## Results for point defects in crystals that contain oxygen: maximum gap near the Fermi level and defect formation energy

For 20 point defects in crystals that contain oxygen, the following table gives the maximum gap near the Fermi level and defect formation energy as calculated with PBE in VASP 6.6.1.

| crystal | crystal structure | defect | max. gap near the Fermi level (eV) | defect formation energy (eV) |
|---|---|---|---|---|
| ScInCu2O4 | P2/m | In-on-Cu antisite (site 2 of 2), cell of 32 atoms | 0.66 | 0.5 |
| AlInCu2O4 | Pnnm | Cu vacancy, cell of 31 atoms | 1.29 | 1.1 |
| CsLiSO4 | P6_3 | O interstitial, cell of 29 atoms | 3.80 | 1.9 |
| Hf3TiO8 | I-42m | O vacancy (4-fold site), cell of 23 atoms | 2.57 | 5.7 |
| Mg2Zr3O8 | P6_3mc | Zr-on-Mg antisite (4-fold site), cell of 26 atoms | 3.64 | 1.0 |
| HfTiO4 | P-42_1m | Li interstitial, cell of 25 atoms | 2.70 | −1.1 |
| Mg2ZnO3 | C2/m | O vacancy (site 1 of 2), cell of 35 atoms | 2.26 | 5.3 |
| ZnSn2O3 | – | Sn-on-Zn antisite, sheet, cell of 36 atoms | 2.42 | −0.1 |
| Ti2MnNiO6 | R3 | Ti vacancy (3-fold site), cell of 39 atoms | 0.40 | 6.2 |
| PbSb2O6 | P-31m | Pb interstitial, cell of 28 atoms | 1.23 | 2.5 |
| MgZnO2 | R-3m | Mg vacancy, cell of 27 atoms | 2.52 | 7.0 |
| ZnSiO3 | C2/m | H interstitial, cell of 31 atoms | 2.61 | 1.9 |
| ZrHf3O8 | P1 | Hf vacancy (site 1 of 3), cell of 23 atoms | 3.73 | 15.8 |
| MgZn2O3 | P3m1 | Zn interstitial, +0.75% biaxial strain in the (0001) plane, cell of 25 atoms | 0.82 | 3.8 |
| MgZn3O4 | P3m1 | Li interstitial, cell of 33 atoms | 1.04 | 0.2 |
| ZrHf2TiO8 | Pmm2 | O vacancy (site 8 of 8), cell of 23 atoms | 2.36 | 6.4 |
| CaV2O6 | C2/m | Ca interstitial, cell of 28 atoms | 2.59 | −3.3 |
| ZrHfO4 | P2_1/m | Zr-on-Hf antisite, cell of 24 atoms | 4.20 | 0.3 |
| NaLiTaNbO6 | R3 | Li interstitial, cell of 41 atoms | 2.81 | −0.5 |
| InAgO2 | R-3m | O vacancy, cell of 27 atoms | 1.03 | 3.0 |

Comparing the maximum gap near the Fermi level with the defect formation energy, we see no consistent pattern in this table. The defect formation energy ranges from −3.3 eV for the Ca interstitial in CaV2O6 to 15.8 eV for the Hf vacancy in ZrHf3O8. With 2.57 eV and 2.59 eV, the maximum gap near the Fermi level of the O vacancy in Hf3TiO8 and the Ca interstitial in CaV2O6 is almost equal, while the defect formation energy is 5.7 eV for the O vacancy in Hf3TiO8 and −3.3 eV for the Ca interstitial in CaV2O6. For the crystals that contain zirconium, 4 in number, the mean defect formation energy is 5.9 eV, while the remaining crystals average 2.1 eV.

All defects here carry no charge. Their energies assume exchange of atoms with the pure elements.